Maximum atomic spin moment, outward shift of the neighbours, maximum shift of a host atom and maximum gap near the Fermi level of point defects in crystals that contain oxygen

We calculated the maximum atomic spin moment, outward shift of the neighbours, maximum shift of a host atom and maximum gap near the Fermi level of 6 point defects in crystals that contain oxygen with PBEsol, using VASP 6.6.1. The table collects the results.

```
crystal  crystal structure                                                               defect  max. spin moment of an atom (μB)  mean outward shift of neighbours (Å)  max. shift of a host atom (Å)  max. gap near the Fermi level (eV)
KNbO3                 Amm2  Nb vacancy, −1% biaxial strain in the (100) plane, cell of 29 atoms                             0.299                                 −0.24                            1.5                               1.598
SiO2                C222_1                                         Si vacancy, cell of 35 atoms                             0.704                                 −0.24                            1.0                               2.312
GeSnO4              Pmn2_1                                         Ge vacancy, cell of 23 atoms                             0.603                                  0.13                            0.3                               1.146
ZrHfO4               P-4m2                                         Zr vacancy, cell of 47 atoms                             0.510                                  0.08                            0.2                               3.518
BeO               P4_2/mnm                                         Be vacancy, cell of 31 atoms                             0.334                                  0.14                            0.2                               6.728
Na2SO4                Cmcm                           Na vacancy (4-fold site), cell of 27 atoms                             0.075                                  0.06                            0.1                               5.226
```

The maximum gap near the Fermi level ranges from 1.146 eV for the Ge vacancy in GeSnO4 up to 6.728 eV for the Be vacancy in BeO. Crystals with a larger maximum gap near the Fermi level mostly have a smaller maximum shift of a host atom. Compare the Nb vacancy in KNbO3 and the Ge vacancy in GeSnO4. The maximum gap near the Fermi level of the Nb vacancy in KNbO3 is larger, 1.598 eV against 1.146 eV, but its maximum shift of a host atom is larger: 1.5 Å against 0.3 Å.